We calculated the quasiparticle mass enhancement and maximum instantaneous d-shell moment of 11 crystals that contain rhodium. The method was PBEsol+DMFT. The program was w2dynamics 1.1.5 on the bands of Quantum ESPRESSO 7.5. The results are collected in the table below. All structures had been relaxed in advance. That relaxation used r2SCAN, a different method. The DMFT results are for the paramagnetic state at 600 K. The mean atomic mass was not computed by the program. It is simply worked out from the formula.

| crystal | structure | mean atomic mass (u) | mass enhancement | max. instantaneous moment of a d shell (μB) |
|---|---|---|---|---|
| Al2RhIr | Heusler | 87.3 | 1.054 | 1.1 |
| NaLuRhSb | P-43m | 105.7 | 1.054 | 1.1 |
| SrRhGe3 | I4mm | 81.7 | 1.026 | 1.1 |
| TaRh | P4/mmm | 141.9 | 1.035 | 1.3 |
| RhIr | R-3m | 147.6 | 1.100 | 1.3 |
| PtRh | P4/mmm | 149.0 | 1.163 | 1.3 |
| PtRh2 | Immm | 133.6 | 1.193 | 1.3 |
| PtRh3 | Cu3Au type | 126.0 | 1.200 | 1.3 |
| AuRh3 | Cmmm | 126.4 | 1.281 | 1.3 |
| V7Rh | Im-3m | 57.4 | 1.313 | 1.9 |
| VRh | CsCl type | 76.9 | 1.909 | 2.2 |

Which crystal has the largest quasiparticle mass enhancement? The answer is VRh, with 1.909. The smallest quasiparticle mass enhancement is found for SrRhGe3, with 1.026. There is a tendency in the table. Crystals with a larger quasiparticle mass enhancement generally show a larger maximum instantaneous d-shell moment. It holds for most crystals, but not necessarily for all. The trend has exceptions, and Al2RhIr and TaRh are one example. Al2RhIr has a larger quasiparticle mass enhancement than TaRh (1.054 versus 1.035). Still, the maximum instantaneous d-shell moment of Al2RhIr is smaller (1.1 μB versus 1.3 μB).